## Sheets that contain hydrogen, calculated band gap and ionisation energy

All values in this table were calculated with LDA, using GPAW 26.7.0. It covers the band gap and ionisation energy of 6 sheets that contain hydrogen. The geometries used were taken from prior relaxations with r2SCAN+D3(BJ).

| crystal | form | band gap (eV) | ionisation energy (eV) |
|---|---|---|---|
| ZnCdH4O4 | 2 layers | 2.0 | 4.21 |
| MgH2O2 | single layer | 3.3 | 4.64 |
| SiH | single layer | 2.2 | 5.12 |
| CaH2O2 | single layer | 4.5 | 5.16 |
| AlHO2 | 2 layers | 5.0 | 5.84 |
| SnH4N2F2 | 2 layers | 3.4 | 6.13 |

- The upper end of the band gap range was 5.0 eV, for AlHO2. The lower end was 2.0 eV, for ZnCdH4O4.
- In most cases, the crystals with the higher ionisation energy also showed the larger band gap.
- SiH and MgH2O2 went against this trend. SiH had the higher ionisation energy of the two (5.12 eV against 4.64 eV), yet its band gap was smaller: 2.2 eV against 3.3 eV.
- SiH (5.12 eV) and CaH2O2 (5.16 eV) were nearly equal in ionisation energy. The band gap, however, was 2.2 eV for SiH and 4.5 eV for CaH2O2.